Calculated volume per atom and band gap of crystals with the cubic perovskite structure

Below are 8 crystals with the cubic perovskite structure. Their volume per atom and band gap come from calculations with rVV10 in VASP.

\begin{tabular}{lrr}
\hline
crystal & volume per atom (Å³) & band gap (eV) \\
\hline
HfPbO3 & 14.4 & 2.3 \\
PbZrO3 & 14.8 & 2.2 \\
BaTiO3 & 13.1 & 1.7 \\
PbTiO3 & 12.6 & 1.6 \\
TlPbI3 & 49.7 & 1.3 \\
SnPbO3 & 14.1 & 0.9 \\
BaSiO3 & 11.4 & 0.8 \\
BaSnO3 & 14.8 & 0.3 \\
\hline
\end{tabular}

Looking at the band gap and the volume per atom together, we find no clear relation between them. The volume per atom is largest for TlPbI3, at 49.7 Å³. It is smallest for BaSiO3, at 11.4 Å³.